Below are 15 crystals that contain beryllium with their band gaps, as calculated in GPAW with PBE0@PBE. The crystal structures had been relaxed with PBEsol before these calculations. The mean atomic mass column is taken from the formula rather than from the calculations.

```
crystal             mean atomic mass (u)  band gap (eV)
BeO (P4_2/mnm)                        13           9.78
Li2BeSiO4 (C222_1)                    14           8.35
BeS (zinc blende)                     21           4.72
RbBe2BO3F2 (R32)                      22           8.70
Ca2BeF6 (Immm)                        23           8.95
Zn3BeS4 (P3m1)                        42           4.65
Na2Be2SbAs (P-6m2)                    43           1.96
K2Be2SbAs (P-6m2)                     49           1.81
Be4TeSe3 (P-43m)                      50           3.44
Be4Te3S (P-43m)                       56           3.15
ZnBeSe2 (R3m)                         58           4.06
Be4Te3Se (P-43m)                      62           3.26
Zn2Be2Te3S (Cm)                       70           2.88
BeCd2Se3 (I-4m2)                      78           2.71
Be2Cd4Te5Se (Pmm2)                    99           2.46
```

BeO comes out with the largest band gap, at 9.78 eV, while K2Be2SbAs has the smallest band gap, at 1.81 eV. There is a rough trend that the mean atomic mass is lower where the band gap is larger. The trend breaks for Be4Te3Se and Na2Be2SbAs. Be4Te3Se has a band gap of 3.26 eV and Na2Be2SbAs one of 1.96 eV, yet the mean atomic mass is 62 u for Be4Te3Se and 43 u for Na2Be2SbAs, so higher for Be4Te3Se. Likewise, Zn2Be2Te3S has the larger band gap when set against K2Be2SbAs (2.88 eV and 1.81 eV), yet its mean atomic mass is higher, with 70 u for Zn2Be2Te3S and 49 u for K2Be2SbAs. If we split the table, the 3 crystals that contain oxygen average 8.94 eV in band gap, and the remaining ones 3.67 eV.